Exercise: density and band gap for a set of crystals that contain lead

The table below listed the density and band gap of 12 crystals that contain lead, all calculated with PBEsol in VASP.

```
crystal,density (g/cm³),band gap (eV)
HgPbBr6 (Fm-3m),4.4,0.0
PbSe (WC type),8.3,0.0
Ge2PbP2 (Cc),6.0,0.0
PbO2 (fluorite),10.5,0.0
Sn2PbSb4 (P1),7.3,0.0
PbSe (P4/nmm),8.6,0.2
PbSe (rock salt),8.4,0.2
PbO2 (CdI2 type),8.6,0.7
PbS (Cmcm),7.9,1.1
ZrPbI6 (C2),5.1,1.2
PbZrO3 (cubic perovskite),8.1,2.3
CsPb2Br5 (I4/mcm),5.9,3.0
```

The density was highest for PbO2 (fluorite) and lowest for HgPbBr6, with values of 10.5 g/cm³ and 4.4 g/cm³. We found no clear connection between density and band gap among these crystals. Although their densities were close (6.0 g/cm³ for Ge2PbP2, 5.9 g/cm³ for CsPb2Br5), the band gaps differed clearly: 0.0 eV against 3.0 eV. For the 3 entries that contain oxygen, the mean density came to 9.1 g/cm³, whereas the other entries gave 6.9 g/cm³.